This table collects 16 crystals of three elements. Their mean nearest-neighbour distances were calculated with VASP 6.6.1 at the PBE level. No calculation was needed for the mean atomic mass, because it is set by the formula of each crystal.

```
crystal    structure  mean atomic mass (u)  mean nearest-neighbour distance (Å)
HgCdTe2        P-6m2                 142.1                                 2.83
CsAuBr3         C2/m                 113.9                                 2.79
Ag4I3Cl        Pm-3m                 106.0                                 3.02
Zr4CoHg         I422                 104.1                                 2.81
Ge2TeSe           Pm                  88.0                                 2.70
TiTaN2          R-3m                  64.2                                 2.16
HfNb3N4         C2/m                  64.2                                 2.21
Nb5Cu4Si4       I4/m                  63.9                                 2.45
Si2GeSn        P-4m2                  61.9                                 2.50
Cs3As5O9        P31m                  54.0                                 2.00
GaInN2        P6_3mc                  53.1                                 2.01
TiNb2C3        P-3m1                  45.0                                 2.21
TiMoC2          R-3m                  42.0                                 2.17
Mg3ZnO4        P-6m2                  25.3                                 2.03
Sc3BN4          Amm2                  25.2                                 1.87
LiCdC12       P6/mmm                  18.8                                 1.71
```

If you sort by mean nearest-neighbour distance, Ag4I3Cl comes out on top with 3.02 Å, while LiCdC12 sits at the bottom with 1.71 Å. There is a general trend in the table for the mean nearest-neighbour distance to be larger where the mean atomic mass is higher. The trend does not hold for Cs3As5O9 and TiMoC2. Cs3As5O9 has a higher mean atomic mass than TiMoC2 (54.0 u and 42.0 u). Its mean nearest-neighbour distance of 2.00 Å is still smaller than the 2.17 Å of TiMoC2.